## Formation energy, mean nearest-neighbour distance and band gap of crystals that contain sulfur

For this exercise we take 17 crystals that contain sulfur and tabulate their formation energy, mean nearest-neighbour distance and band gap, values that were calculated with PBEsol using VASP.

| crystal | structure | formation energy (eV/atom) | mean nearest-neighbour distance (Å) | band gap (eV) |
|---|---|---|---|---|
| Cs2KLa3S6 | C2/m | -1.9004 | 3.011 | 2.428 |
| Ga2TeS | R-3m | -0.2790 | 2.707 | 0.000 |
| GeSnSeS | R3m | -0.3431 | 2.729 | 0.157 |
| Li2CS2O | Cc | -0.9586 | 1.674 | 1.866 |
| NaLiS2 | P-3m1 | -0.8707 | 2.443 | 1.127 |
| In2GeTe2S2 | I-4m2 | -0.1947 | 2.661 | 0.000 |
| MgBeCdS3 | P3m1 | -0.9302 | 2.286 | 2.075 |
| Hg2PbSeS2 | I-4m2 | -0.1991 | 2.626 | 0.475 |
| CdPb5S6 | C2/m | -0.5378 | 2.817 | 0.662 |
| CdHgTeS | Pmm2 | -0.2921 | 2.627 | 0.000 |
| Mg5TeSe3S | Cm | -1.1888 | 2.634 | 1.536 |
| Sb2S5 | C2/m | 0.0622 | 2.425 | 0.000 |
| Ga2Cu2Se3S | I4/mmm | -0.2808 | 2.545 | 0.000 |
| Zn4CdSe3S2 | R3m | -0.6779 | 2.388 | 1.192 |
| HfSn2Pb3S9 | Cmmm | -0.4354 | 2.572 | 0.000 |
| KScS2 | R-3m | -1.8034 | 2.720 | 1.620 |
| GaCo3SnS2 | R-3m | -0.4535 | 2.256 | 0.000 |

Among the crystals, 3 contain gallium. Their mean band gap is 0.000 eV, against 0.938 eV for the others. There is a general tendency for the band gap to be smaller in crystals whose formation energy is higher, even if not every pair follows it. A case that runs against it is Hg2PbSeS2, whose formation energy of -0.1991 eV/atom exceeds the -0.4354 eV/atom of HfSn2Pb3S9, while its band gap of 0.475 eV is larger than the value for HfSn2Pb3S9, 0.000 eV.

Calculations of this kind do not show whether all of these crystals can actually be made, and some of them exist only on paper.